Listed below are 14 hydrogen interstitials together with their maximum shift of a host atom and defect formation energy. Each value comes from a calculation with PBEsol in the unnamed plane-wave code.

| crystal | crystal structure | defect | max. shift of a host atom (Å) | defect formation energy (eV) |
|---|---|---|---|---|
| Ge4Sn | C2/m | H interstitial, cell of 31 atoms | 0.567 | 1.270 |
| Hf4InN3 | P6_3/mmc | H interstitial, cell of 49 atoms | 0.130 | 0.104 |
| LaPb3 | P4/mmm | H interstitial, +1% biaxial strain in the (001) plane, cell of 33 atoms | 0.135 | 0.571 |
| Hf2Au | I4/mmm | H interstitial, −0.75% biaxial strain in the (001) plane, cell of 28 atoms | 0.073 | -0.507 |
| Ca3GeO | Imma | H interstitial, cell of 31 atoms | 0.130 | 0.453 |
| TiMo8 | I4/mmm | H interstitial, cell of 28 atoms | 0.070 | -0.043 |
| Al2In5P5N2 | Imm2 | H interstitial, cell of 29 atoms | 0.333 | 1.326 |
| PaN | rock salt | H interstitial, cell of 33 atoms | 0.084 | 0.459 |
| Ge2Sn | P3m1 | H interstitial, cell of 25 atoms | 0.545 | 1.164 |
| SiGe | Cm | H interstitial, cell of 33 atoms | 0.495 | 1.435 |
| ZrHfCN | R3m | H interstitial, cell of 29 atoms | 0.095 | 1.169 |
| CaZnNiP2 | I-4m2 | H interstitial, cell of 26 atoms | 0.404 | 0.644 |
| TiSiGe | Fdd2 | H interstitial, cell of 37 atoms | 0.161 | 0.250 |
| Si5Ge7Sn2 | Imm2 | H interstitial, cell of 29 atoms | 0.634 | 1.076 |

The defect formation energy and the maximum shift of a host atom mostly move in the same direction. A crystal with a higher defect formation energy usually also has a larger maximum shift of a host atom. Compare the H interstitial in Al2In5P5N2 and the H interstitial in Si5Ge7Sn2: the defect formation energy is higher for the H interstitial in Al2In5P5N2 (1.326 eV as opposed to 1.076 eV), yet the maximum shift of a host atom of the H interstitial in Al2In5P5N2 is smaller, at 0.333 Å against 0.634 Å. The defect formation energy of the H interstitial in Ge2Sn (1.164 eV) is close to that of the H interstitial in ZrHfCN (1.169 eV), but the maximum shift of a host atom is clearly different, at 0.545 Å against 0.095 Å.

The defects are neutral, and their energies are given for atoms exchanged with the pure elements.